Volume per atom, effective electron mass and minimum direct gap for crystals that contain lanthanum: calculated values

Listed below are 11 crystals that contain lanthanum with their volume per atom, effective electron mass and minimum direct gap. All values were calculated with PBEsol in VASP.

| crystal | volume per atom (Å³) | electron mass (mₑ) | minimum direct gap (eV) |
|---|---|---|---|
| NaLaHf2O6 (I-42m) | 13.066 | 1.259 | 4.1 |
| Cs3LaBr6 (Fm-3m) | 48.504 | 0.431 | 4.1 |
| LaY5Ta2O14 (C2/m) | 13.143 | 1.863 | 3.6 |
| La2Si3N4O3 (P-42_1m) | 12.823 | 0.930 | 3.3 |
| LaMg2TaO6 (C2/m) | 13.354 | 0.559 | 3.2 |
| La2ScAlO6 (Fm-3m) | 11.790 | 0.569 | 3.2 |
| LaAuO2 (P6_3/mmc) | 18.906 | 0.473 | 2.5 |
| LaTa2TlO7 (P4/mmm) | 15.073 | 0.503 | 2.3 |
| LaAl2InO6 (R32) | 10.447 | 0.336 | 2.0 |
| LaScS3 (Pnma) | 21.985 | 0.848 | 1.6 |
| La8Se3S3N4 (Pm) | 24.377 | 0.866 | 1.5 |

The largest volume per atom in the table is found for Cs3LaBr6 (48.504 Å³), and the smallest for LaAl2InO6 (10.447 Å³). Within this table, the minimum direct gap gives no clear indication of the volume per atom.